Maximum atomic spin moment, degree of spin polarisation near the Fermi level and Fermi velocity of crystals that contain palladium

I calculated the maximum atomic spin moment, degree of spin polarisation near the Fermi level and Fermi velocity of 9 crystals that contain palladium with r2SCAN, using the unnamed code, and the values are collected in the table below. The structures themselves come from an earlier relaxation with PBEsol. I added the mean atomic mass for comparison, but it comes straight from the formula rather than from the calculations.

| crystal | structure | max. spin moment of an atom (μB) | degree of spin polarisation (%) | mean atomic mass (u) | mean Fermi velocity (×10⁵ m/s) |
|---|---|---|---|---|---|
| MnFePdSi | F-43m | 3.42 | 88.34 | 61 | 5.45 |
| Ni3Pd | Pmmm | 0.90 | 77.93 | 71 | 2.81 |
| Ni3Pd | Cmmm | 0.91 | 68.38 | 71 | 3.27 |
| CoNiPd | P3m1 | 2.09 | 71.77 | 75 | 3.48 |
| NiPd | R-3m | 1.02 | 50.32 | 83 | 4.91 |
| NiPd | P4/mmm | 0.94 | 77.83 | 83 | 3.30 |
| CoNiPd2 | Pmm2 | 2.19 | 70.37 | 83 | 3.76 |
| CoPd | WC type | 2.15 | 72.19 | 83 | 3.82 |
| CoPd2Rh | C2/m | 2.27 | 60.83 | 94 | 3.58 |

The spread in Fermi velocity is set by MnFePdSi, at 5.45 ×10⁵ m/s, and Ni3Pd (Pmmm), at 2.81 ×10⁵ m/s. Where the maximum atomic spin moment is larger, the Fermi velocity is mostly higher as well. Compare CoPd2Rh with NiPd (R-3m). The maximum atomic spin moment of CoPd2Rh is 2.27 μB, that of NiPd (R-3m) 1.02 μB, but the Fermi velocity of CoPd2Rh, 3.58 ×10⁵ m/s, is lower than that of NiPd (R-3m), 4.91 ×10⁵ m/s.